Values of substitution energy and maximum gap near the Fermi level for a set of point defects in crystals that contain arsenic

The table lists substitution energy and maximum gap near the Fermi level for 7 point defects in crystals that contain arsenic. I calculated every value with PBEsol, running CP2K 2026.2.

```
crystal,crystal structure,defect,substitution energy (eV),max. gap near the Fermi level (eV)
Al2Ga2SbAs3,Amm2,"Zn-doped, cell of 48 atoms",0.69,0.275
Al2SbAs,P3m1,"Sn-doped, cell of 36 atoms",1.58,0.283
Al3SbAsP,P3m1,"Si-doped, +2.4% biaxial strain in the (0001) plane, cell of 24 atoms",0.84,0.503
Al7Sb3As2P2,R3m,"Si-doped, cell of 42 atoms",1.69,0.527
Cs4CdAsP,R3m,"Li-doped, cell of 28 atoms",0.74,0.620
AlInAs2,P-4m2,"Mg-doped, cell of 32 atoms",0.11,0.721
Ga3AsP2,Cmc2_1,"Cd-doped, cell of 24 atoms",1.34,0.767
```

The highest substitution energy belongs to Si-doped Al7Sb3As2P2 (1.69 eV), while Mg-doped AlInAs2 has the lowest (0.11 eV). I can't see any clear relation between the maximum gap near the Fermi level and the substitution energy in this table.

All defects here are neutral. Their energies refer to atoms exchanged with the pure elements.